The table below lists the density and lattice parameter a I have calculated so far for 9 crystals with the fcc structure, using BLYP in VASP.

<table>
<tr><th>crystal</th><th>density (g/cm³)</th><th>a (Å)</th></tr>
<tr><td>Mg</td><td>1.71</td><td>4.55</td></tr>
<tr><td>Hf</td><td>12.79</td><td>4.53</td></tr>
<tr><td>Sn</td><td>6.38</td><td>4.98</td></tr>
<tr><td>Al</td><td>2.57</td><td>4.11</td></tr>
<tr><td>C</td><td>2.43</td><td>3.20</td></tr>
<tr><td>W</td><td>17.83</td><td>4.09</td></tr>
<tr><td>Tc</td><td>10.63</td><td>3.93</td></tr>
<tr><td>Cr</td><td>7.04</td><td>3.66</td></tr>
<tr><td>Nb</td><td>7.94</td><td>4.27</td></tr>
</table>

I find the largest lattice parameter a for Sn, at 4.98 Å, and the smallest lattice parameter a for C, at 3.20 Å. The values of density do not follow the lattice parameter a in any obvious way. Al and W have nearly the same lattice parameter a (4.11 Å and 4.09 Å), yet their density differs clearly, at 2.57 g/cm³ against 17.83 g/cm³.